### Sheets that contain oxygen: electron affinity, effective electron mass and band gap

Using r2SCAN+rVV10 as implemented in VASP 6.6.1, the electron affinity, effective electron mass and band gap were computed for 12 sheets that contain oxygen. The table summarizes these values.

```json
[
  {"crystal": "B2O3", "form": "2 layers", "electron affinity (eV)": 1.7, "electron mass (mₑ)": 0.603, "band gap (eV)": 5.8},
  {"crystal": "NbSn2BiO6", "form": "single layer", "electron affinity (eV)": 2.8, "electron mass (mₑ)": 8.330, "band gap (eV)": 3.0},
  {"crystal": "Bi2BrClO2", "form": "single layer", "electron affinity (eV)": 4.6, "electron mass (mₑ)": 0.267, "band gap (eV)": 3.0},
  {"crystal": "HfSnO3", "form": "2 layers", "electron affinity (eV)": 2.5, "electron mass (mₑ)": 0.872, "band gap (eV)": 2.7},
  {"crystal": "Hg2MoO4", "form": "single layer", "electron affinity (eV)": 4.6, "electron mass (mₑ)": 0.508, "band gap (eV)": 2.7},
  {"crystal": "CdH2O2", "form": "2 layers", "electron affinity (eV)": 2.0, "electron mass (mₑ)": 0.355, "band gap (eV)": 2.5},
  {"crystal": "MoO3", "form": "3 layers", "electron affinity (eV)": 6.6, "electron mass (mₑ)": 0.683, "band gap (eV)": 2.3},
  {"crystal": "NiH2O2", "form": "3 layers", "electron affinity (eV)": 0.9, "electron mass (mₑ)": 0.740, "band gap (eV)": 1.9},
  {"crystal": "CrClO", "form": "single layer", "electron affinity (eV)": 4.9, "electron mass (mₑ)": 1.159, "band gap (eV)": 1.5},
  {"crystal": "GeO", "form": "5 layers", "electron affinity (eV)": 3.9, "electron mass (mₑ)": 0.315, "band gap (eV)": 1.2},
  {"crystal": "Tl2O", "form": "2 layers", "electron affinity (eV)": 3.9, "electron mass (mₑ)": 0.158, "band gap (eV)": 1.1},
  {"crystal": "CrH2O2", "form": "2 layers", "electron affinity (eV)": 1.7, "electron mass (mₑ)": 0.620, "band gap (eV)": 1.0}
]
```

The values of band gap span the interval between CrH2O2, at 1.0 eV, and B2O3, at 5.8 eV. The effective electron mass does not follow the band gap in any evident way here.